Here are the minimum direct gaps of 13 crystals of space group C2/m, as obtained from LDA calculations with GPAW. Before these calculations, the structures had been relaxed with PBE. The mean atomic mass is not a calculated result. It follows directly from the chemical formula.

```
crystal    minimum direct gap (eV)  mean atomic mass (u)
TaAlO4                        4.27                  45.3
YTaO4                         4.24                  55.6
ScAlO3                        3.98                  24.0
LuGaO3                        2.82                  58.5
AlInO3                        1.88                  38.0
ScBiN2                        0.86                  70.5
ZnSnO3                        0.60                  46.4
Sr2InSbN4                     0.56                  58.5
Si                            0.44                  28.1
Pb5TeS4                       0.43                 129.2
TiZnTl2S4                     0.43                  81.3
TaPb2SbS6                     0.37                  90.9
Sn3Pb4Te7                     0.32                 148.4
```

TaAlO4 has the largest minimum direct gap in the table at 4.27 eV, and Sn3Pb4Te7 the smallest minimum direct gap at 0.32 eV. There is a tendency for the mean atomic mass to be lower where the minimum direct gap is larger. LuGaO3 and Si go against this: the minimum direct gap of LuGaO3 is larger (2.82 eV against 0.44 eV), yet its mean atomic mass is higher (58.5 u against 28.1 u). Of these crystals, 6 contain oxygen. Their mean minimum direct gap is 2.96 eV, while the others have a mean of 0.49 eV.